Table: densities of states near the Fermi level of crystals of space group Fmmm

Entries: 15 crystals of space group Fmmm. Columns: densities of states near the Fermi level, as calculated with PBEsol in FLEUR MaX-R8.1. The mean atomic mass is not a calculated result. It follows from the formula.

| crystal | DOS within 0.2 eV of the Fermi level (states/eV per atom) | mean atomic mass (u) |
|---|---|---|
| Mn2Fe3 | 1.302 | 55.48 |
| Fe3Co2 | 1.175 | 57.08 |
| Co7Pd | 1.101 | 64.87 |
| MnFe4 | 1.043 | 55.66 |
| Fe4Co | 1.001 | 56.46 |
| TiW2 | 0.978 | 138.52 |
| Ta3Mo2 | 0.792 | 146.95 |
| WMo6 | 0.566 | 108.51 |
| Ta2W3 | 0.558 | 182.68 |
| VW2 | 0.543 | 139.54 |
| W3Mo2 | 0.536 | 148.68 |
| TaMo2 | 0.506 | 124.28 |
| NbW2 | 0.443 | 153.53 |
| TaW2 | 0.442 | 182.88 |
| CdPdSi | 0.335 | 82.30 |

Mn2Fe3 has the highest density of states near the Fermi level (1.302 states/eV per atom), CdPdSi the lowest (0.335 states/eV per atom). Crystals with a higher density of states near the Fermi level mostly have a lower mean atomic mass. Ta2W3 and CdPdSi run against this: Ta2W3 has the higher density of states near the Fermi level (0.558 states/eV per atom against 0.335 states/eV per atom), yet its mean atomic mass is higher, 182.68 u against 82.30 u. Ta3Mo2 against TaMo2 breaks the tendency too. The density of states near the Fermi level of Ta3Mo2 is higher (0.792 states/eV per atom vs. 0.506 states/eV per atom), but its mean atomic mass, 146.95 u, is higher than the 124.28 u of TaMo2. The 4 crystals that contain iron have a mean density of states near the Fermi level of 1.130 states/eV per atom. The others average 0.618 states/eV per atom.